**Comparing density and shear modulus across crystals of space group P6_3mc**

We used GPAW with PBEsol to calculate the density and shear modulus of 14 crystals of space group P6_3mc. The table shows what came out.

| crystal | density (g/cm³) | shear modulus (GPa) |
|---|---|---|
| TaSiC2 | 7.9 | 102.0 |
| LiTlGe | 7.3 | 20.0 |
| KSnBi | 5.4 | 12.2 |
| MoSiC2 | 5.3 | 101.8 |
| CsSnAs | 5.2 | 15.9 |
| NbSiC2 | 5.0 | 82.0 |
| VGaC2 | 4.9 | 56.1 |
| RbSnAs | 4.7 | 16.6 |
| ZnS | 4.2 | 34.5 |
| KSnAs | 4.2 | 17.6 |
| VAlC2 | 3.7 | 60.2 |
| TiSiC2 | 3.6 | 75.6 |
| NaLi2Sb | 2.9 | 17.8 |
| CaAlPO | 2.7 | 46.9 |

Comparing the density with the shear modulus does not show a clear pattern for these crystals. Although KSnBi and MoSiC2 are very close in density, at 5.4 g/cm³ and 5.3 g/cm³, their shear moduli of 12.2 GPa and 101.8 GPa are far apart. We can follow a single element down its group in KSnAs 4.2 g/cm³, RbSnAs 4.7 g/cm³, CsSnAs 5.2 g/cm³. The density increases at each step. TaSiC2 comes out with the highest density in the table, 7.9 g/cm³, while CaAlPO has the lowest, 2.7 g/cm³.